In VASP 6.6.1, with PBE, the effective hole mass, formation energy and mean nearest-neighbour distance were calculated for 11 crystals of three elements, and the table reports the results. Mean atomic masses in the table follow directly from the formulas and are not results of the calculations.

| crystal | mean atomic mass (u) | hole mass (mₑ) | formation energy (eV/atom) | mean nearest-neighbour distance (Å) |
|---|---|---|---|---|
| Li7AgO4 (R-3m) | 18.4 | 2.109 | -1.4349 | 1.832 |
| CuCrO2 (R-3m) | 36.9 | 2.713 | -1.4401 | 1.897 |
| ZrSi3C4 (P3m1) | 27.9 | 2.132 | -0.1275 | 1.946 |
| Nb2PbO6 (R3) | 54.3 | 2.222 | -2.4262 | 1.972 |
| GaHgO2 (Cmmm) | 75.6 | 0.533 | -1.1276 | 1.998 |
| MgZnO2 (Pmmn) | 30.4 | 1.353 | -2.0153 | 2.132 |
| ScIn2N3 (Cmc2_1) | 52.8 | 1.557 | -0.4838 | 2.134 |
| ScBiN2 (C2/m) | 70.5 | 0.413 | -0.4470 | 2.279 |
| Zn2TeS (P3m1) | 72.6 | 0.225 | -0.5540 | 2.443 |
| NbCu3Se4 (P-43m) | 74.9 | 0.649 | -0.5319 | 2.465 |
| HfPtGe (half-Heusler) | 148.7 | 0.297 | -0.9725 | 2.672 |

Crystals with a larger mean nearest-neighbour distance mostly have a smaller effective hole mass. With a mean nearest-neighbour distance of 1.972 Å, Nb2PbO6 exceeds Li7AgO4 (1.832 Å) in this respect, yet the effective hole mass of Nb2PbO6, 2.222 mₑ, is larger than that of Li7AgO4, 2.109 mₑ.